Crystals of space group P3m1 that contain hydrogen, computed formation energy, band gap and volume per atom

The table lists formation energy, band gap and volume per atom for 10 crystals of space group P3m1 that contain hydrogen, calculated with PBEsol in VASP.

| crystal | formation energy (eV/atom) | band gap (eV) | volume per atom (Å³) |
|---|---|---|---|
| AlGa3Si4Pb4H4 | 0.23 | 0.000 | 17.87 |
| GaSnPbH | 0.15 | 0.000 | 20.47 |
| AlGePbH | 0.14 | 0.000 | 18.32 |
| Li3Ag3H5Br | -0.11 | 0.000 | 11.36 |
| KErZnH6 | -0.21 | 0.000 | 9.88 |
| KLaMgH6 | -0.38 | 2.670 | 11.34 |
| Ca4AlGa3Si4H4 | -0.43 | 0.000 | 16.57 |
| SrAlSiH | -0.47 | 0.411 | 18.42 |
| SrAlSnH | -0.49 | 0.616 | 21.52 |
| SrAlGeH | -0.55 | 0.503 | 18.77 |

Of all entries, AlGa3Si4Pb4H4 shows the highest formation energy (0.23 eV/atom) and SrAlGeH the lowest (-0.55 eV/atom). Formation energy and band gap tend to move in opposite directions: where formation energy is higher, band gap is usually smaller. Compare KLaMgH6 and SrAlSiH: formation energy is -0.38 eV/atom and -0.47 eV/atom, band gap is 2.670 eV and 0.411 eV. So KLaMgH6 has the higher formation energy but the larger band gap. The series SrAlSiH -0.47 eV/atom, SrAlGeH -0.55 eV/atom, SrAlSnH -0.49 eV/atom shows no steady trend in formation energy.

PBEsol usually underestimates band gaps compared with measurement.